### Calculated maximum gap near the Fermi level and substitution energy of gallium-doped crystals that contain arsenic

The table collects r2SCAN results from the unnamed code for the maximum gap near the Fermi level and substitution energy of 10 gallium-doped crystals that contain arsenic.

| crystal | crystal structure | defect | max. gap near the Fermi level (eV) | substitution energy (eV) |
|---|---|---|---|---|
| ZnInAsSe | R3m | Ga-doped, cell of 28 atoms | 0.3 | 1.232 |
| CdSiAs2 | I-42d | Ga-doped, cell of 40 atoms | 0.9 | 0.915 |
| Cd2AsP3 | C2 | Ga-doped, cell of 24 atoms | 0.6 | 0.704 |
| SrCd2AsP | P4mm | Ga-doped, cell of 30 atoms | 0.6 | 0.673 |
| AlIn5AsP5 | P3m1 | Ga-doped, cell of 48 atoms | 0.9 | 0.513 |
| MgSnAsP | I2_12_12_1 | Ga-doped, cell of 32 atoms | 1.4 | 0.416 |
| Al8SbAs7 | C2 | Ga-doped, cell of 32 atoms | 1.6 | 0.299 |
| ZnSnAs2 | I-42d | Ga-doped, cell of 32 atoms | 0.4 | −0.069 |
| In6AsP5 | C222 | Ga-doped, cell of 24 atoms | 0.9 | −0.103 |
| Si3As4 | P31c | Ga-doped, cell of 28 atoms | 0.4 | −0.458 |

Ga-doped ZnInAsSe has the highest substitution energy in the table (1.232 eV), and Ga-doped Si3As4 has the lowest substitution energy (−0.458 eV). We find no clear connection between the substitution energy and the maximum gap near the Fermi level of these crystals. Averaged over the 3 crystals that contain cadmium, the substitution energy is 0.764 eV, compared with 0.261 eV for the rest.

We consider neutral defects only, and the energies assume atoms exchanged with the pure elements.